For 11 crystals of space group Fm-3m, the Debye temperature, volume per atom and Poisson's ratio given below were calculated with SevenNet-l3i5 using SevenNet 0.13.0.

| crystal | elastic Debye temperature (K) | volume per atom (Å³) | Poisson's ratio |
|---|---|---|---|
| Y6Al2O | 239 | 24.3 | 0.345 |
| NaHf2BiO6 | 418 | 13.9 | 0.307 |
| AlMo3 | 275 | 15.5 | 0.427 |
| Ba2VInO6 | 453 | 14.0 | 0.285 |
| K2TaBiO6 | 492 | 14.1 | 0.221 |
| Ba2TiMnO6 | 543 | 12.9 | 0.244 |
| HfTiCl6 | 278 | 30.2 | 0.295 |
| RbKCa2F6 | 380 | 18.2 | 0.259 |
| Ba2ZrRuO6 | 472 | 14.3 | 0.286 |
| Ca6SiSnO2 | 395 | 21.9 | 0.259 |
| Sr2HfPbO6 | 407 | 14.9 | 0.285 |

As the Debye temperature increases, the volume per atom tends to decrease. One departure from the trend concerns K2TaBiO6 and NaHf2BiO6. The Debye temperature is 492 K for K2TaBiO6 and 418 K for NaHf2BiO6, while the volume per atom is 14.1 Å³ and 13.9 Å³ respectively, so the volume per atom of K2TaBiO6 is larger. Ca6SiSnO2 is a further exception when compared with AlMo3. Its Debye temperature is higher, 395 K versus 275 K, but its volume per atom is larger, 21.9 Å³ versus 15.5 Å³.